Summary of density of states near the Fermi level and mean nearest-neighbour distance for crystals of space group Pmmm

Below are 10 crystals of space group Pmmm. Their density of states near the Fermi level and mean nearest-neighbour distance were calculated using PBE as implemented in VASP. The mean atomic mass is not a calculated result but follows from the formula.

| crystal | DOS within 0.2 eV of the Fermi level (states/eV per atom) | mean nearest-neighbour distance (Å) | mean atomic mass (u) |
|---|---|---|---|
| Cd4Se3S | 0.143 | 2.8161 | 89.8 |
| Mn2Al4GaNi | 0.469 | 2.6103 | 43.3 |
| TiVGe2 | 0.748 | 2.5933 | 61.0 |
| Li2Al3Ga | 0.369 | 2.5819 | 27.4 |
| Ta2NbVSi4 | 0.516 | 2.5543 | 77.3 |
| NiS3 | 0.522 | 2.4151 | 38.7 |
| ZrHf3PC3 | 0.222 | 2.3502 | 86.7 |
| MgZnSn2O4 | 0.273 | 2.1747 | 48.9 |
| ZnCuSO | 0.509 | 2.1353 | 44.2 |
| Cr3TlB4 | 0.582 | 2.0341 | 50.5 |

Across these crystals, the density of states near the Fermi level shows no clear trend with the mean atomic mass. Of these crystals, TiVGe2 has the highest density of states near the Fermi level, at 0.748 states/eV per atom, whilst Cd4Se3S has the lowest density of states near the Fermi level, at 0.143 states/eV per atom.